We calculated the minimum direct gap and volume per atom of 7 crystals that contain lithium with r2SCAN, running the calculations in the unnamed code. The table gathers the results. One column needs no calculation at all: the mean atomic mass comes straight from the formula.

| crystal | structure | minimum direct gap (eV) | volume per atom (Å³) | mean atomic mass (u) |
|---|---|---|---|---|
| Rb2LiSbI6 | Fm-3m | 2.4 | 42.468 | 106.1 |
| LiAl2AgSe4 | I-4 | 2.7 | 23.900 | 60.6 |
| NaLiCu2S2 | Immm | 2.1 | 22.555 | 36.9 |
| Li2Cu2NCl | Immm | 2.0 | 16.103 | 31.7 |
| LiWSbO6 | Imma | 3.4 | 14.795 | 45.4 |
| LiAuF6 | R-3 | 2.7 | 12.130 | 39.7 |
| LiNbO3 | R-3c | 3.1 | 10.623 | 29.6 |

Scanning the volume per atom column, you will find the largest value for Rb2LiSbI6, at 42.468 Å³, and the smallest for LiNbO3, at 10.623 Å³. In this table, mean atomic mass and volume per atom tend to move in the same direction, with a higher mean atomic mass in most cases pairing with a larger volume per atom. LiWSbO6 and NaLiCu2S2 run against this tendency. LiWSbO6 has the higher mean atomic mass of the two (45.4 u and 36.9 u), while its volume per atom is smaller (14.795 Å³ and 22.555 Å³). Keep in mind that such calculations cannot show whether every one of these crystals can be made, and some are known only on paper.